### Calculated elastic constant C11, density of states near the Fermi level and elastic constant C44 of crystals of three elements

The following table presents calculated values of the elastic constant C11, density of states near the Fermi level and elastic constant C44 for 12 crystals of three elements. The calculations were performed in the unnamed code with PBE.

```
crystal	C11 (GPa)	DOS within 0.2 eV of the Fermi level (states/eV per atom)	C44 (GPa)
InAuSb2 (P-4m2)	61.36	0.53	8
Y2ZnPt (P4/mmm)	130.10	0.60	37
ZrSnTe (P4/nmm)	138.31	0.26	52
ZrIrP2 (P4/nmm)	192.81	0.44	73
Al2CoNi (Heusler)	210.27	0.56	128
Al3NiPt (P3m1)	229.22	0.22	82
NiPtSi (P3m1)	285.39	0.39	60
Zr6CN3 (R3)	332.57	0.62	110
TiAlRu2 (Heusler)	332.78	0.90	94
ReMoO6 (P4mm)	343.98	0.18	62
TiAlIr2 (P4/mmm)	349.30	0.40	100
ZrTaN2 (P-6m2)	536.86	0.37	131
```

For the crystals considered here, the elastic constant C11 and the density of states near the Fermi level vary largely independently of each other. Among these crystals, the density of states near the Fermi level is highest for TiAlRu2 (0.90 states/eV per atom) and lowest for ReMoO6 (0.18 states/eV per atom).